# Shear modulus and density calculated for crystals that contain sulfur

Listed below are 15 crystals that contain sulfur together with their shear modulus and density. These quantities were computed at the PET-MAD-S 1.6 level, and UPET 0.3.1 was used for all calculations.

| crystal | shear modulus (GPa) | density (g/cm³) |
|---|---|---|
| ZrHfTi2S8 (P1) | 43.25 | 4.60 |
| NaLuSeS (I4_1md) | 39.18 | 5.73 |
| Ge4Te3S (Pm-3m) | 38.85 | 5.83 |
| Mg3Pb5SeS7 (R3m) | 32.83 | 6.23 |
| GaCuSeS (Pmm2) | 32.02 | 5.03 |
| Cd2SnS3 (P2_1/m) | 29.09 | 5.63 |
| Cd6Te3Se2S (C2/m) | 27.05 | 6.90 |
| In2CuPS2 (I-4m2) | 26.93 | 4.75 |
| P3Se2S (P-3m1) | 22.46 | 4.35 |
| Mg4TeS3 (Cm) | 18.08 | 2.65 |
| Zn4Cd8Te4Se3S5 (P1) | 17.61 | 5.27 |
| ZnHg3TeSe2S (Pm) | 15.31 | 7.22 |
| Hg4Se3S (P3m1) | 14.47 | 7.70 |
| CuAg5As2S8 (C2) | 13.08 | 4.79 |
| SrAu2SiS4 (I222) | 10.49 | 5.60 |

Within this set, the shear modulus and the density appear to be unrelated. Nearly the same shear modulus is calculated for Cd6Te3Se2S (27.05 GPa) and In2CuPS2 (26.93 GPa), while the values of the density, 6.90 g/cm³ and 4.75 g/cm³, are clearly different.